Below are the change in volume per atom, distance to the site's neighbours and substitution energy of 8 copper-doped crystals. None of these values is measured: each was calculated with r2SCAN, using the unnamed code.

\begin{tabular}{lrrrrr}
\hline
crystal & crystal structure & defect & change in volume (\%) & mean distance to neighbours (Å) & substitution energy (eV) \\
\hline
AlAgO2 & P6\_3/mmc & Cu-doped, cell of 32 atoms & -1.3 & 1.95 & -0.21 \\
PbTiO3 & P4mm & Cu-doped, cell of 40 atoms & -0.4 & 1.95 & 9.99 \\
NiSi2 & fluorite & Cu-doped, cell of 24 atoms & 1.7 & 2.39 & 2.00 \\
Ga5Ni & I4/mcm & Cu-doped, cell of 24 atoms & 1.4 & 2.61 & 1.01 \\
PtSi & Pnma & Cu-doped, cell of 32 atoms & -0.6 & 2.63 & 1.61 \\
CaZn2Sb2 & P-3m1 & Cu-doped, cell of 30 atoms & -1.0 & 2.67 & 0.52 \\
Ag & fcc & Cu-doped, cell of 27 atoms & -1.1 & 2.86 & 0.42 \\
In2Ag9Sn & P2/m & Cu-doped, cell of 24 atoms & -1.3 & 2.92 & 0.36 \\
\hline
\end{tabular}

Cu-doped PbTiO3 has the highest substitution energy in the table, at 9.99 eV, whereas the lowest substitution energy belongs to Cu-doped AlAgO2, at −0.21 eV. If the crystals are compared in pairs, the one with the larger change in volume per atom usually also has the higher substitution energy. Cu-doped NiSi2 and Cu-doped PbTiO3 go against this tendency. The change in volume per atom is larger for Cu-doped NiSi2 (1.7 %) than for Cu-doped PbTiO3 (−0.4 %), whereas the substitution energy of Cu-doped NiSi2, 2.00 eV, is lower than that of Cu-doped PbTiO3, 9.99 eV. Averaged over the 3 crystals that contain silver, the substitution energy is 0.19 eV. The remaining crystals average 3.03 eV. Only neutral defects are included, and the energies assume that atoms are exchanged with the pure elements.